# Crystals that contain chlorine: effective hole mass, density and volume per atom

The following 9 crystals that contain chlorine were calculated with PBEsol in the unnamed code, and the table reports their effective hole mass, density and volume per atom.

\begin{tabular}{lrrr}
\hline
crystal & hole mass (mₑ) & density (g/cm³) & volume per atom (Å³) \\
\hline
ErBi2ClO4 (P4/mmm) & 2.88 & 8.76 & 16.2 \\
Au4BrCl3 (Imm2) & 0.36 & 7.94 & 25.4 \\
Li2AuCl3 (P-3m1) & 1.17 & 4.92 & 17.9 \\
CsRbPb2Cl6 (Pmn2\_1) & 1.70 & 4.47 & 31.4 \\
Cs2PtCl6 (Fm-3m) & 3.31 & 4.21 & 29.5 \\
SrCl2 (fluorite) & 1.01 & 3.19 & 27.5 \\
K2BrClO6 (R3m) & 1.98 & 2.87 & 16.8 \\
K2TeCl6 (Fm-3m) & 1.75 & 2.70 & 28.6 \\
Li5BrCl4 (I4/mmm) & 0.95 & 2.50 & 17.0 \\
\hline
\end{tabular}

The volume per atom is largest for CsRbPb2Cl6 and smallest for ErBi2ClO4, with values of 31.4 Å³ and 16.2 Å³ respectively. Within this table, knowing the volume per atom of a crystal gives little indication of its density. The relation used throughout this page is that density equals mean atomic mass over volume per atom. Expressing mass in u and volume in Å³, a factor of 1.6605 converts the ratio to g/cm³. Splitting the table by whether the crystals contain bromine gives mean volumes per atom of 19.7 Å³ for those 3 and 25.2 Å³ for the rest.